Density of states near the Fermi level and maximum atomic spin moment in films with (001) faces that contain cobalt

The density of states near the Fermi level and maximum atomic spin moment of 10 films with (001) faces that contain cobalt were calculated with PBE in FLEUR and are tabulated below.

```
crystal	crystal structure	film	DOS within 0.2 eV of the Fermi level (states/eV per atom)	max. spin moment of an atom (μB)
CoNiH2(001)	–	7 Å, Co at the surface	0.88	1.435
Co2Ni3H5(001)	–	9 Å, Co at the surface	0.79	1.450
Co(001)	fcc	5.3 Å	1.48	1.919
CoRh2(001)	–	12 Å, Co at the surface	1.43	2.020
AlCo2Ru2(001)	–	7 Å, Co at the surface	1.53	2.111
FeCo2Ni2Ru(001)	–	12 Å, Ru at the surface	1.26	2.753
FeCo2Ni2Pd(001)	–	12 Å, Pd at the surface	1.04	2.754
FeCo2Ni2Mo(001)	–	12 Å, Mo at the surface	1.17	2.768
FeCo(001)	Imma	16.1 Å	0.75	2.886
FeCoNi(001)	–	12 Å, Fe at the surface	0.92	2.887
```

The largest maximum atomic spin moment, 2.887 μB, belongs to FeCoNi(001), the smallest, 1.435 μB, to CoNiH2(001). Across the table, maximum atomic spin moment does not follow density of states near the Fermi level in any evident way. The maximum atomic spin moment averages 2.810 μB among the 5 crystals that contain iron and 1.787 μB among the rest.